Calculated band gaps of crystals of space group P4mm that contain oxygen

We calculated the band gaps of 12 crystals of space group P4mm that contain oxygen with HSEsol as implemented in the unnamed plane-wave code, and the values are collected in the table. Prior to these calculations, the structures were relaxed with PBE. The mean atomic mass in the table was obtained from the chemical formula and was not a result of the calculations.

| crystal | mean atomic mass (u) | band gap (eV) |
|---|---|---|
| InBiO2 | 88.95 | 0.681 |
| AgBiO2 | 87.21 | 0.986 |
| CuBiO2 | 76.13 | 0.000 |
| KTaBi2O6 | 73.40 | 2.673 |
| NiBiSO2 | 66.35 | 0.000 |
| PbTiO3 | 60.61 | 3.229 |
| KLa2TaO6 | 59.39 | 3.350 |
| BaTiO3 | 46.64 | 3.232 |
| KSc2TaO6 | 40.60 | 3.503 |
| KTaAl2O6 | 37.00 | 1.625 |
| SrTiO3 | 36.70 | 3.261 |
| CaTiO3 | 27.19 | 3.922 |

Replacing one element by the next one down its group lowered the band gap at every step: CaTiO3 3.922 eV, SrTiO3 3.261 eV, BaTiO3 3.232 eV. The band gap tended to be smaller where the mean atomic mass was higher, with some exceptions. The trend was broken by KLa2TaO6 and KTaAl2O6: although the mean atomic mass was higher for KLa2TaO6 (59.39 u) than for KTaAl2O6 (37.00 u), the band gap of KLa2TaO6 was larger, at 3.350 eV against 1.625 eV. Although the mean atomic mass of KTaAl2O6 (37.00 u) was close to that of SrTiO3 (36.70 u), the band gap differed markedly, at 1.625 eV against 3.261 eV. Calculations of this kind do not show whether all of these crystals can be made, and some of them exist only on paper.